Computed density of states near the Fermi level and work function of films that contain nitrogen

Each row holds one of 8 films that contain nitrogen. The columns give density of states near the Fermi level and work function. The values come from calculations with PBE in GPAW 26.7.0.

| crystal | crystal structure | film | DOS within 0.2 eV of the Fermi level (states/eV per atom) | work function (eV) |
|---|---|---|---|---|
| TaN(10-10) | – | 8 Å, Ta at the surface | 0.4 | 4.3 |
| Ta2WN3(11-20) | – | 9 Å, W at the surface | 0.5 | 4.8 |
| ScCu2IN2(100) | I-4m2 | 6.1 Å | 0.5 | 5.3 |
| ZrHf3N4(100) | Imm2 | 6.3 Å | 0.6 | 3.9 |
| Nb2VCN2(001) | I4/mmm | 6.7 Å | 0.6 | 3.0 |
| Zr2AlN(10-10) | P6_3/mmc | 14.1 Å | 0.6 | 3.8 |
| NbMo2N3(11-20) | – | 9 Å, Nb at the surface | 0.7 | 4.0 |
| Ti2SiN(110) | – | 7 Å, N at the surface | 0.9 | 3.4 |

A larger work function mostly goes with a lower density of states near the Fermi level. This is a tendency, not a strict rule. One exception is NbMo2N3(11-20). Its work function of 4.0 eV exceeds the 3.0 eV of Nb2VCN2(001). Its density of states near the Fermi level, 0.7 states/eV per atom, is nevertheless higher than the 0.6 states/eV per atom of Nb2VCN2(001). Of the crystals in the table, Ti2SiN(110) has the highest density of states near the Fermi level, at 0.9 states/eV per atom. The lowest density of states near the Fermi level belongs to TaN(10-10), at 0.4 states/eV per atom.